Here we collect calculated volume per atom and formation energy for 9 crystals that contain germanium. The calculations used PW91 and were run in Quantum ESPRESSO 7.5.

```
crystal     structure  volume per atom (Å³)  formation energy (eV/atom)
Mo2Si3Ge         Amm2                 14.07                      -0.340
W2Si3Ge          Amm2                 14.15                      -0.170
Ta2Si3Ge         Amm2                 15.23                      -0.289
TiWGe             R3m                 16.25                       0.144
LiAg2Ge       Heusler                 16.67                      -0.169
ZnAg2Ge       Heusler                 17.58                       0.146
CdAg2Ge       Heusler                 19.18                       0.130
GeTe        rock salt                 27.19                      -0.075
GeTe      zinc blende                 38.39                       0.157
```

- Crystals with a larger volume per atom mostly have a higher formation energy as well, though this is a tendency and not a strict rule.
- Compare GeTe (rock salt) with TiWGe. Although GeTe (rock salt) has the larger volume per atom (27.19 Å³ versus 16.25 Å³), its formation energy of -0.075 eV/atom is lower than the 0.144 eV/atom of TiWGe.
- GeTe (zinc blende) has the largest volume per atom in the table (38.39 Å³), and Mo2Si3Ge the smallest (14.07 Å³).
- The 3 crystals that contain silicon have a mean volume per atom of 14.48 Å³, compared with 22.54 Å³ for the others.